We ran WC in FLEUR MaX-R8.1 on 10 crystals of space group Pmmm. What came out is the maximum atomic spin moment and degree of spin polarisation near the Fermi level you see in the table. We didn't relax the structures in this step. They'd been relaxed with PBEsol before.

```
crystal	max. spin moment of an atom (μB)	degree of spin polarisation (%)
Mn2AlAu	2.89	44.0
MnGaNiRh	3.47	4.5
Fe2PdPt	2.90	43.4
SrCaCo2O5	2.07	84.9
Co3Cu2Ru	1.65	44.4
FeNi5	2.64	69.0
MnAlNiIr	3.37	11.0
Fe2CoPt	2.64	45.0
CoNi2Pt	1.82	64.9
Fe3Ni4Pt	2.83	55.0
```

Now compare the maximum atomic spin moment with the degree of spin polarisation near the Fermi level. A larger maximum atomic spin moment mostly comes with a lower degree of spin polarisation near the Fermi level. The trend isn't perfect. Compare FeNi5 with Co3Cu2Ru. Maximum atomic spin moment: 2.64 μB and 1.65 μB. Degree of spin polarisation near the Fermi level: 69.0 % and 44.4 %. So FeNi5 has the larger maximum atomic spin moment, but its degree of spin polarisation near the Fermi level is higher. Split the table. The 3 crystals that contain manganese have a mean degree of spin polarisation near the Fermi level of 19.8 %. The others have 58.1 %.